**Calculated change in volume per atom, distance to the site's neighbours and substitution energy for a set of point defects in crystals that contain cobalt**

Calculations with SevenNet-0 in SevenNet provided the change in volume per atom, distance to the site's neighbours and substitution energy of the 11 point defects in crystals that contain cobalt collected in the following table.

```
crystal	crystal structure	defect	change in volume (%)	mean distance to neighbours (Å)	substitution energy (eV)
CoNiPdSi6	P3m1	Ru-doped, cell of 36 atoms	1.30	2.41	-0.3
MnGaCo2	Heusler	Zn-doped, cell of 32 atoms	0.01	2.49	0.7
Al9Co7	Pm-3m	Zn-doped, cell of 32 atoms	0.11	2.70	0.9
Al4Co3Rh	Im-3m	In-doped, cell of 32 atoms	2.08	2.61	1.9
V3Co	Pm-3n	Nb-doped, cell of 32 atoms	1.34	2.75	0.6
CoIrSi4	P4/mmm	Au-doped, cell of 24 atoms	1.93	2.60	1.7
FeCo3B2	Fmm2	Mn-doped, cell of 36 atoms	1.02	2.50	-0.1
CoSi2	fluorite	Ni-doped, cell of 24 atoms	0.50	2.37	0.2
Co	Fd-3m	Ni-doped, cell of 24 atoms	-0.14	2.73	0.2
CoGe	P2_13	Pd-doped, cell of 32 atoms	1.49	2.74	0.0
InCo3SnS2	R-3m	Sb-doped, cell of 28 atoms	-0.27	2.65	0.2
```

The largest distance to the site's neighbours in the table belongs to Nb-doped V3Co, with 2.75 Å. The smallest distance to the site's neighbours is that of Ni-doped CoSi2, with 2.37 Å. No evident connection between the distance to the site's neighbours and the substitution energy can be discerned in these data. The defects are treated as neutral, and their energies refer to the exchange of atoms with the pure elements.